### Computed Fermi velocity and density of states near the Fermi level for a set of crystals with the hcp structure

Calculated values (PBE, PySCF 2.15.1) of the Fermi velocity and density of states near the Fermi level are tabulated for 10 crystals with the hcp structure.

| crystal | mean Fermi velocity (×10⁵ m/s) | DOS within 0.2 eV of the Fermi level (states/eV per atom) |
|---|---|---|
| Nb | 4.7 | 1.382 |
| Pd | 2.2 | 2.424 |
| Li | 8.0 | 0.473 |
| Ta | 4.7 | 1.286 |
| Hf | 4.0 | 0.753 |
| Pb | 10.1 | 0.572 |
| Cu | 9.8 | 0.326 |
| Ag | 13.2 | 0.291 |
| Sm | 1.1 | 4.221 |
| Lu | 2.9 | 1.732 |

Crystals with a higher density of states near the Fermi level mostly have a lower Fermi velocity. An exception is Nb: its density of states near the Fermi level is higher than that of Hf (1.382 states/eV per atom against 0.753 states/eV per atom), yet its Fermi velocity is higher (4.7 ×10⁵ m/s against 4.0 ×10⁵ m/s).